**Films with (11-20) faces that contain selenium: electron affinity, minimum direct gap and mean nearest-neighbour distance**

The table below lists the electron affinity, minimum direct gap and mean nearest-neighbour distance of 12 films with (11-20) faces that contain selenium, calculated with PBE in GPAW.

```
crystal            crystal structure                    film  electron affinity (eV)  minimum direct gap (eV)  mean nearest-neighbour distance (Å)
LiGaSe2(11-20)                   R3m                  10.1 Å                   4.580                     1.02                                2.391
Cd2HgSeS2(11-20)                P3m1                   6.4 Å                   4.397                     1.32                                2.534
CdHgTeSe(11-20)                  R3m                   9.1 Å                   4.353                     0.97                                2.694
Cd3SeS2(11-20)                  P3m1                   6.4 Å                   4.191                     1.63                                2.526
ZnHgSe2(11-20)                   R3m                   4.2 Å                   4.022                     1.65                                2.465
GeSnSe2(11-20)                   R3m                   8.2 Å                   3.942                     0.97                                2.651
GeSn2Te2Se(11-20)               P3m1                   4.3 Å                   3.837                     1.02                                2.787
ZnSe(11-20)                        –  8 Å, Se at the surface                   3.794                     2.08                                2.422
Mg2GeSe3(11-20)                P-3m1                   7.9 Å                   3.639                     1.23                                2.580
MgZnSeS(11-20)                  P3m1                  10.1 Å                   3.548                     2.45                                2.380
SnPbSeS(11-20)                   R3m                   4.3 Å                   3.321                     1.53                                2.693
Y2Se2S(11-20)                  P-6m2                   8.8 Å                   3.310                     0.83                                2.696
```

As a rule, the mean nearest-neighbour distance tends to be smaller where the minimum direct gap is larger. Compare SnPbSeS(11-20) and LiGaSe2(11-20): SnPbSeS(11-20) has a larger minimum direct gap, 1.53 eV against 1.02 eV, and still its mean nearest-neighbour distance of 2.693 Å is larger than the 2.391 Å of LiGaSe2(11-20). At the top of the range in mean nearest-neighbour distance sits GeSn2Te2Se(11-20) with 2.787 Å, and at the bottom MgZnSeS(11-20) with 2.380 Å.